Using VASP 6.6.1 and r2SCAN, we calculated the density and mean nearest-neighbour distance for 6 crystals of space group C2/m, and the table shows the results. Unlike the other properties, the mean atomic mass needs no calculation beyond simple arithmetic, since it comes straight from the formula.

| crystal | mean atomic mass (u) | density (g/cm³) | mean nearest-neighbour distance (Å) |
|---|---|---|---|
| ZrHfCo4Si4 | 62 | 7.80 | 2.35 |
| La2YCu3O6 | 54 | 5.28 | 1.95 |
| CaCu2Sn2 | 81 | 6.34 | 2.67 |
| Sn2Pb3Se5 | 125 | 7.27 | 3.02 |
| Mg2C3 | 17 | 2.60 | 1.69 |
| ZrTa5C6 | 89 | 12.95 | 2.23 |

Crystals with a higher density tend to have a higher mean atomic mass as well, though not in every case. ZrHfCo4Si4 and CaCu2Sn2 go against this trend. ZrHfCo4Si4 has the higher density (7.80 g/cm³ against 6.34 g/cm³), yet its mean atomic mass is lower, at 62 u against 81 u. Why is CaCu2Sn2 less dense than ZrHfCo4Si4 when its atoms are heavier? The larger volume per atom, 21.181 Å³ against 13.159 Å³, explains it. Density is simply mean atomic mass divided by volume per atom, and here the volume wins. Of all the crystals here, ZrTa5C6 has the highest density (12.95 g/cm³) and Mg2C3 the lowest (2.60 g/cm³).